This table holds calculated bulk modulus, mean nearest-neighbour distance and effective hole mass for 6 crystals that contain bromine. The method is rVV10, the unnamed program.

| crystal | structure | bulk modulus (GPa) | mean nearest-neighbour distance (Å) | hole mass (mₑ) |
|---|---|---|---|---|
| MgGe2Br6 | P-3m1 | 21 | 2.81 | 1.763 |
| C5Br4 | P2_1/c | 14 | 1.63 | 1.541 |
| ThCa2HfBr12 | Pmm2 | 27 | 2.91 | 0.999 |
| ThCaBr6 | Pmma | 28 | 3.01 | 0.965 |
| Pb3I5Br | P3m1 | 17 | 3.24 | 0.818 |
| Sn3I5Br | P3m1 | 17 | 3.19 | 0.795 |

In most cases, the crystals with the larger mean nearest-neighbour distance have the smaller effective hole mass. One exception is MgGe2Br6. Its mean nearest-neighbour distance is larger than that of C5Br4, 2.81 Å against 1.63 Å, but its effective hole mass is larger, 1.763 mₑ against 1.541 mₑ. The largest effective hole mass in the table belongs to MgGe2Br6, 1.763 mₑ, the smallest to Sn3I5Br, 0.795 mₑ.